The table lists the density of states near the Fermi level, density and volume per atom of 10 crystals of two elements, calculated with optB88-vdW in CP2K.

| crystal | DOS within 0.2 eV of the Fermi level (states/eV per atom) | density (g/cm³) | volume per atom (Å³) |
|---|---|---|---|
| IrRu (WC type) | 0.976 | 17.086 | 14.25 |
| Pt2Si (I4/mmm) | 0.257 | 14.529 | 15.93 |
| TaN (zinc blende) | 0.628 | 12.142 | 13.33 |
| WP (WC type) | 0.402 | 12.069 | 14.78 |
| Li2Pt (P6_3/mmc) | 0.140 | 8.419 | 13.74 |
| NbAs (WC type) | 0.236 | 7.708 | 18.08 |
| YC2 (I4/mmm) | 0.252 | 4.522 | 13.82 |
| BaSi (Cmcm) | 0.339 | 4.352 | 31.56 |
| Si5C (I-4m2) | 0.025 | 2.527 | 16.69 |
| MgSc (CsCl type) | 1.229 | 2.480 | 23.19 |

- The density of states near the Fermi level is highest for MgSc (1.229 states/eV per atom) and lowest for Si5C (0.025 states/eV per atom).
- Knowing the density of a crystal in this table does not allow a useful estimate of its density of states near the Fermi level.
- With densities of 2.527 g/cm³ and 2.480 g/cm³, Si5C and MgSc are almost equal in density. Their densities of states near the Fermi level, 0.025 states/eV per atom and 1.229 states/eV per atom, are not.